This table collects calculated mean nearest-neighbour distance, formation energy and density for 13 crystals that contain tellurium. The method throughout is PET-MAD-S 1.6, and the program is UPET 0.3.1.

\begin{tabular}{lrrr}
\hline
crystal & mean nearest-neighbour distance (Å) & formation energy (eV/atom) & density (g/cm³) \\
\hline
BaHg2TeC (P3m1) & 2.63 & 0.1255 & 8.387 \\
BiTe (P6\_3/mmc) & 3.18 & 0.1035 & 6.658 \\
CuGeAsTe (R3m) & 2.45 & -0.0542 & 5.690 \\
Sn2Te5 (C2/m) & 2.88 & -0.0995 & 5.686 \\
GeSn3Te4 (R3m) & 2.97 & -0.2119 & 6.071 \\
NbBiTe4 (P2\_1/m) & 2.86 & -0.2454 & 7.086 \\
HgPb5Te3S3 (P3m1) & 2.85 & -0.3527 & 6.139 \\
Al2TeS (Fmmm) & 2.57 & -0.4033 & 3.527 \\
SnPb4Te4Se (Imm2) & 3.18 & -0.4958 & 7.605 \\
Cd6TeSe3S2 (Pm) & 2.61 & -0.7381 & 5.338 \\
Zn8TeSe2S5 (Pm) & 2.37 & -0.8980 & 4.698 \\
Mg3ZnTe4 (P6\_3mc) & 2.71 & -0.9507 & 4.154 \\
Mg10TeSe8S (Cm) & 2.56 & -1.4435 & 3.224 \\
\hline
\end{tabular}

Broadly, the formation energy follows the density: a higher density mostly goes with a higher formation energy. SnPb4Te4Se and CuGeAsTe show an exception. The density is higher for SnPb4Te4Se (7.605 g/cm³, against 5.690 g/cm³ for CuGeAsTe), yet the formation energy of SnPb4Te4Se is lower: −0.4958 eV/atom against −0.0542 eV/atom.

The same departure from the tendency also appears for HgPb5Te3S3 and Sn2Te5: the density of HgPb5Te3S3 is higher (6.139 g/cm³ versus 5.686 g/cm³), but its formation energy is lower, at −0.3527 eV/atom compared with −0.0995 eV/atom. Among these crystals the formation energy is highest for BaHg2TeC and lowest for Mg10TeSe8S, with values of 0.1255 eV/atom and −1.4435 eV/atom.